Calculated minimum direct gap and volume per atom for crystals that contain magnesium

For 11 crystals that contain magnesium, the minimum direct gap and volume per atom were computed at the LDA level in CP2K and are listed here. We did not compute the mean atomic mass. It was obtained from the chemical formula.

| crystal | structure | minimum direct gap (eV) | mean atomic mass (u) | volume per atom (Å³) |
|---|---|---|---|---|
| Mg2FeH6 | Fm-3m | 1.891 | 12.28 | 7.027 |
| Mg3ZnO4 | Cmmm | 3.250 | 25.29 | 9.310 |
| MgH2 | rutile | 4.059 | 8.77 | 9.550 |
| MgO | zinc blende | 3.333 | 20.15 | 11.807 |
| Mg5CdO6 | Cm | 1.772 | 27.49 | 12.421 |
| MgCdPb2O4 | P4mm | 1.370 | 76.89 | 16.726 |
| MgS2 | Pa-3 | 2.395 | 29.48 | 18.325 |
| Mg4SbNCl2 | I-4m2 | 0.541 | 37.99 | 19.169 |
| NaMgAs | P4/nmm | 0.995 | 40.74 | 22.081 |
| Mg4Te3Se | P-4m2 | 2.009 | 69.87 | 31.142 |
| MgCd3Te4 | Cm | 1.009 | 108.99 | 33.474 |

The largest minimum direct gap in the table was found for MgH2, at 4.059 eV. The smallest minimum direct gap was that of Mg4SbNCl2, at 0.541 eV. On the whole, the mean atomic mass tended to be lower where the minimum direct gap was larger. Comparing MgCdPb2O4 with Mg4SbNCl2 gave an exception. MgCdPb2O4 had a larger minimum direct gap, 1.370 eV against 0.541 eV, and still a mean atomic mass that was higher, 76.89 u against 37.99 u. Although their minimum direct gaps were close, 0.995 eV for NaMgAs and 1.009 eV for MgCd3Te4, the mean atomic mass differed clearly: 40.74 u against 108.99 u.